This table covers 12 crystals of space group P-62m that contain arsenic. For each, the net spin moment per atom and lattice parameter a were computed with PBE. The unnamed code was used.

```
crystal      net moment per atom (μB)  a (Å)
Mn2As                            1.68   6.38
MnFeAs                           1.48   6.36
MnRuAs                           1.33   6.52
Mn3Ru3AsP2                       1.25   6.28
Mn3Pd3AsP2                       1.24   6.48
Mn3Co3Sb2As                      1.06   6.42
CrPtAs                           1.06   6.76
CrCoAs                           1.05   6.07
CrNiAs                           1.00   6.22
Mn3Ni3AsP2                       0.86   5.96
CrFeAs                           0.69   6.05
FeReAs                           0.10   5.91
```

At the top of the range in lattice parameter a stands CrPtAs, with 6.76 Å. At the bottom stands FeReAs, with 5.91 Å. In most cases, a larger lattice parameter a goes with a larger net spin moment per atom. Exceptions may occur. CrPtAs is an exception. Its lattice parameter a is larger than that of MnFeAs (6.76 Å against 6.36 Å). Yet its net spin moment per atom, 1.06 μB, is smaller than that of MnFeAs, 1.48 μB. If only the 3 crystals that contain iron are taken, the mean lattice parameter a is 6.11 Å. For the others, the mean is 6.34 Å.